# Computed substitution energy, distance to the site's neighbours and change in volume per atom for sodium-doped crystals

The table lists substitution energy, distance to the site's neighbours and change in volume per atom for 6 sodium-doped crystals. We compute all values with rVV10 in the unnamed code.

```
crystal  crystal structure                      defect  substitution energy (eV)  mean distance to neighbours (Å)  change in volume (%)
In2Te3                R-3m  Na-doped, cell of 35 atoms                      -0.1                            3.139                -0.576
InSe                 P-6m2  Na-doped, cell of 32 atoms                       1.1                            2.988                 0.294
SnSe2            CdI2 type  Na-doped, cell of 27 atoms                       0.5                            2.936                -1.806
PtSe2            CdI2 type  Na-doped, cell of 54 atoms                       0.5                            2.807                -0.080
MoSe2             P6_3/mmc  Na-doped, cell of 24 atoms                       3.7                            2.721                 2.440
MoS2              P6_3/mmc  Na-doped, cell of 54 atoms                       4.9                            2.607                 1.050
```

Among these crystals, Na-doped MoS2 shows the highest substitution energy (4.9 eV), while Na-doped In2Te3 shows the lowest (-0.1 eV). The substitution energy and the change in volume per atom tend to rise together here: a higher substitution energy usually comes with a larger change in volume per atom. Not every pair follows the pattern. For Na-doped SnSe2 and Na-doped In2Te3, the substitution energies are 0.5 eV and -0.1 eV, so Na-doped SnSe2 has the higher substitution energy, yet the changes in volume per atom are -1.806 % and -0.576 %, and the change in volume per atom of Na-doped SnSe2 is the smaller one.

The defects are neutral, and their energies refer to atoms exchanged with the pure elements.